# Distance to the site's neighbours, density of states near the Fermi level and change in volume per atom across point defects in crystals that contain nitrogen

Let me start with what is in the table: 17 point defects in crystals that contain nitrogen and their distance to the site's neighbours, density of states near the Fermi level and change in volume per atom, each value from a Quantum ESPRESSO 7.5 calculation with PBEsol.

| crystal | crystal structure | defect | mean distance to neighbours (Å) | DOS within 0.4 eV of the Fermi level (states/eV per atom) | change in volume (%) |
|---|---|---|---|---|---|
| ZrHfTiN3 | P3m1 | 16.7% S | 2.6306 | 0.35 | 7.95 |
| Zr2CN | Pm | 25% Cl | 2.5587 | 0.35 | 4.94 |
| ZrHf3CN3 | R3m | Se-doped, cell of 32 atoms | 2.4928 | 0.28 | 3.41 |
| Ca3AuN | Pm-3m | 25% C | 2.4404 | 0.55 | 2.47 |
| Zr2NbCN2 | Imm2 | 25% O | 2.3627 | 0.39 | 0.69 |
| TaWN2 | Pmm2 | 25% F | 2.3624 | 0.50 | 6.07 |
| MoN | P6_3mc | F-doped, cell of 32 atoms | 2.3439 | 0.41 | 1.37 |
| ScN | rock salt | Pb-doped, cell of 32 atoms | 2.3075 | 0.12 | 1.51 |
| Hf3C2N | I4/mmm | Nb-doped, cell of 30 atoms | 2.2844 | 0.20 | −0.60 |
| ZrHf3N4 | Pm-3m | C-doped, cell of 32 atoms | 2.2433 | 0.29 | 0.49 |
| ZrN | rock salt | 6.25% V | 2.2232 | 0.34 | −1.43 |
| HfNbN2 | P-6m2 | Ti-doped, cell of 36 atoms | 2.2128 | 0.36 | −0.95 |
| Zr2AlN | P6_3/mmc | 6.25% Hf | 2.2105 | 0.37 | −0.36 |
| WN | WC type | 12.5% Mo | 2.1984 | 0.50 | −0.21 |
| Ti4CN3 | Pmmm | 8.33% O | 2.1924 | 0.38 | 0.29 |
| HfTi4N5 | I4/m | 16.7% Zr | 2.1829 | 0.40 | 0.10 |
| TaW2MoN4 | P-3m1 | V-doped, cell of 32 atoms | 2.1494 | 0.43 | −1.19 |

Broadly, crystals with a larger change in volume per atom also have a larger distance to the site's neighbours, though not every pair follows this. One exception is HfTi4N5 with 16.7% Zr against ZrN with 6.25% V: HfTi4N5 with 16.7% Zr has the larger change in volume per atom (0.10 % against −1.43 %), yet its distance to the site's neighbours is smaller, 2.1829 Å against 2.2232 Å. Nothing in the table has a distance to the site's neighbours above that of ZrHfTiN3 with 16.7% S, 2.6306 Å, or below that of V-doped TaW2MoN4, 2.1494 Å.